Calculated maximum instantaneous d-shell moment and maximum lasting d-shell moment of crystals of three elements

The table below lists the maximum instantaneous d-shell moment and maximum lasting d-shell moment of 9 crystals of three elements, as calculated with PBEsol+DMFT in w2dynamics. All structures used here had been relaxed beforehand, with r2SCAN. The calculations assume a paramagnet at 600 K. It should be kept in mind that the mean atomic mass depends only on the formula and is not a computed result.

| crystal | structure | mean atomic mass (u) | max. instantaneous moment of a d shell (μB) | max. lasting moment of a d shell (μB) |
|---|---|---|---|---|
| Ta2Al3Ni | P6_3/mmc | 83.59 | 0.990 | 0.05 |
| AlGaRh2 | R-3m | 75.63 | 1.156 | 0.06 |
| HfV3Co4 | Im-3m | 70.88 | 2.061 | 0.77 |
| BaTiO3 | P2_1/m | 46.64 | 1.208 | 0.03 |
| NbInO4 | P2/c | 45.29 | 1.355 | 0.02 |
| Y2Ru2O7 | Fd-3m | 44.72 | 2.080 | 1.68 |
| V4C3O | R-3m | 31.98 | 1.796 | 0.26 |
| MgNiO2 | P-6m2 | 28.75 | 1.924 | 1.90 |
| Mg4NiO5 | C2/m | 23.59 | 1.914 | 1.89 |

The maximum instantaneous d-shell moment and the maximum lasting d-shell moment are seen to rise together in most cases, so that crystals with a larger maximum instantaneous d-shell moment tend to show a larger maximum lasting d-shell moment. Exceptions do occur. For HfV3Co4, a maximum instantaneous d-shell moment of 2.061 μB is found together with a maximum lasting d-shell moment of 0.77 μB, and for Mg4NiO5, a maximum instantaneous d-shell moment of 1.914 μB together with a maximum lasting d-shell moment of 1.89 μB. Thus HfV3Co4 has the larger maximum instantaneous d-shell moment, but its maximum lasting d-shell moment is smaller. For the 3 crystals that contain nickel, the maximum lasting d-shell moment averages 1.28 μB. The remaining crystals average 0.47 μB. Of the crystals listed, MgNiO2 has the largest maximum lasting d-shell moment (1.90 μB), while NbInO4 has the smallest maximum lasting d-shell moment (0.02 μB).